# Calculated change in volume per atom and distance to the site's neighbours for point defects in crystals that contain carbon

The table lists the change in volume per atom and distance to the site's neighbours of 17 point defects in crystals that contain carbon, calculated with PBE in GPAW 26.7.0.

| crystal | crystal structure | defect | change in volume (%) | mean distance to neighbours (Å) |
|---|---|---|---|---|
| SiC7 | P-42m | B-doped, −1% biaxial strain in the (001) plane, cell of 32 atoms | -1.90 | 1.604 |
| B2SeC | R3m | P-doped, cell of 28 atoms | -2.24 | 1.912 |
| TaSi3Ge2C2 | Pm | 25% B | 7.06 | 1.952 |
| SiSnC2 | P3m1 | 25% B | -2.04 | 2.001 |
| Ti2Si3C5 | P3m1 | 25% Nb | 0.92 | 2.060 |
| Si5Ge3SnC3 | Pm | 20% Al | 0.47 | 2.060 |
| Si4Ge3C | P-43m | 6.25% Al | 0.45 | 2.083 |
| Ti3AlC2 | P6_3/mmc | 8.33% B | 0.85 | 2.187 |
| WC | WC type | 25% Mo | -0.30 | 2.206 |
| SiGePbC | R3m | 14.3% P | 4.08 | 2.254 |
| NbC | rock salt | 25% Sn | 5.30 | 2.278 |
| In2CS | R3m | 12.5% Hg | 0.86 | 2.288 |
| W2C | P-31m | P-doped, cell of 27 atoms | 4.02 | 2.348 |
| ZrNb2C3 | P-3m1 | 8.33% O | 0.02 | 2.372 |
| Ti4GeC3 | P-43m | As-doped, cell of 32 atoms | -0.04 | 2.434 |
| Ta3AlC2 | P6_3/mmc | 16.7% Fe | -0.07 | 2.977 |
| Nb2AlC | P6_3/mmc | 25% Ga | 0.03 | 2.983 |

With 2.983 Å, Nb2AlC with 25% Ga shows the largest distance to the site's neighbours of the crystals listed, whereas B-doped SiC7 shows the smallest distance to the site's neighbours, 1.604 Å. Within the present data, the distance to the site's neighbours gives no clear indication of the change in volume per atom.

For the 3 crystals that contain aluminium, the distance to the site's neighbours averages 2.716 Å. The other crystals average 2.132 Å. P-doped W2C (2.348 Å) and ZrNb2C3 with 8.33% O (2.372 Å) are nearly matched in distance to the site's neighbours. Their change in volume per atom, by contrast, is 4.02 % and 0.02 %, respectively.